For this part of the work we calculated the volume per atom and density of states near the Fermi level of 13 crystals that contain molybdenum, using PBEsol as implemented in VASP 6.6.1, and the results are collected in the table below. We list the mean atomic mass only for reference, since it follows from the chemical formula and not from the calculations.

| crystal | volume per atom (Å³) | DOS within 0.2 eV of the Fermi level (states/eV per atom) | mean atomic mass (u) |
|---|---|---|---|
| W3Mo (Cu3Au type) | 15.9 | 1.212 | 161.9 |
| TiTaW5Mo (R3m) | 15.8 | 0.549 | 155.5 |
| HfNbW2Mo4 (P4/mmm) | 16.1 | 0.573 | 127.9 |
| Ru3Mo3SiGe2 (P-6) | 14.3 | 1.033 | 84.9 |
| WMoN2 (Pmc2_1) | 9.9 | 0.412 | 77.0 |
| HfMoN2 (P-3m1) | 10.7 | 0.268 | 75.6 |
| Hf2Mo2CN3 (R-3m) | 10.8 | 0.469 | 75.4 |
| Ga4Mo (Immm) | 16.9 | 0.248 | 75.0 |
| Ti3Ni2Mo (P4/mmm) | 13.9 | 1.156 | 59.5 |
| TiMoN (P3m1) | 12.0 | 0.398 | 52.6 |
| CrMo3N4 (P-6m2) | 9.3 | 0.517 | 49.5 |
| CrMoC2 (P-3m1) | 9.3 | 0.449 | 43.0 |
| MnMoB8 (P2/m) | 7.8 | 0.153 | 23.7 |

On the whole, crystals with a higher mean atomic mass also tend to have a larger volume per atom, although the trend is not without exceptions. The comparison between Ru3Mo3SiGe2 and Ga4Mo runs the other way. Although the mean atomic mass of Ru3Mo3SiGe2 is higher, at 84.9 u against 75.0 u, its volume per atom is smaller, at 14.3 Å³ against 16.9 Å³.

The mean volume per atom of the 5 crystals that contain nitrogen is 10.5 Å³. The crystals that remain have a mean volume per atom of 13.8 Å³. HfMoN2 and Ga4Mo have almost the same mean atomic mass (75.6 u and 75.0 u), yet their volume per atom differs clearly, at 10.7 Å³ and 16.9 Å³. Among these crystals, Ga4Mo has the largest volume per atom, at 16.9 Å³, while MnMoB8 has the smallest, at 7.8 Å³.